## Crystals of three elements: volume per atom and formation energy

In the following table, 11 crystals of three elements are compared by their volume per atom and formation energy. These values come from calculations with PET-MAD-S 1.6 in UPET 0.3.1.

```
crystal           volume per atom (Å³)  formation energy (eV/atom)
K6SeC (P-6m2)                    34.15                      0.1483
In4Sb3As (P3m1)                  33.25                     −0.2461
SrZrBi2 (R-3m)                   32.21                     −0.7704
AlIn3As4 (Amm2)                  26.95                     −0.4221
GaInAs2 (Cm)                     25.64                     −0.3851
Zn2TeS (R3m)                     23.93                     −0.7294
Sc4Cu3Au (Im-3m)                 17.77                     −0.4254
ZrTiSi4 (P2_1/m)                 15.43                     −0.5883
Ti2SiGe3 (C2)                    15.35                     −0.4164
Al2PN (Cm)                       14.70                     −0.9806
Y2InN3 (P-3m1)                   13.96                     −1.3225
```

There is a general tendency for the formation energy and the volume per atom to rise together, so a higher formation energy usually comes with a larger volume per atom. An exception is Ti2SiGe3: its formation energy is higher than that of SrZrBi2 (−0.4164 eV/atom against −0.7704 eV/atom), yet its volume per atom is smaller (15.35 Å³ against 32.21 Å³).